# Point defects in crystals that contain gallium: calculated distance to the site's neighbours, substitution energy and change in volume per atom

For 9 point defects in crystals that contain gallium, the following table gives the distance to the site's neighbours, substitution energy and change in volume per atom. These values come from calculations with PBEsol, carried out in GPAW.

| crystal | crystal structure | defect | mean distance to neighbours (Å) | substitution energy (eV) | change in volume (%) |
|---|---|---|---|---|---|
| Ga3AlAs4 | Pm | Fe-doped, cell of 32 atoms | 2.39 | 2.0 | −0.43 |
| Ga4InAs5 | R3m | Mg-doped, cell of 40 atoms | 2.55 | 0.3 | 0.39 |
| Li2GaAu | F-43m | Al-doped, cell of 32 atoms | 2.68 | 0.0 | 0.02 |
| Ga5BAs6 | Pmm2 | Si-doped, cell of 24 atoms | 2.39 | 1.3 | −0.37 |
| AlGa | Pm | Cd-doped, cell of 32 atoms | 2.94 | 0.4 | 1.17 |
| LiGaAg2 | Heusler | Hg-doped, cell of 32 atoms | 2.83 | 0.4 | 1.79 |
| MgGa2SnAs4 | I-42m | Ge-doped, cell of 32 atoms | 2.51 | 1.0 | 0.86 |
| YGa3 | Cu3Au type | La-doped, cell of 32 atoms | 3.04 | 0.4 | 1.72 |
| Ga3Sb2As | I-4m2 | Sn-doped, cell of 30 atoms | 2.63 | 0.8 | 1.16 |

A general trend links the two properties, in that a larger distance to the site's neighbours usually comes with a larger change in volume per atom. A counterexample is provided by Al-doped Li2GaAu, whose distance to the site's neighbours of 2.68 Å is larger than the 2.51 Å of Ge-doped MgGa2SnAs4, while its change in volume per atom (0.02 %) is nevertheless smaller than the 0.86 % of Ge-doped MgGa2SnAs4. The defects considered here are neutral, and their energies refer to atoms exchanged with the pure elements.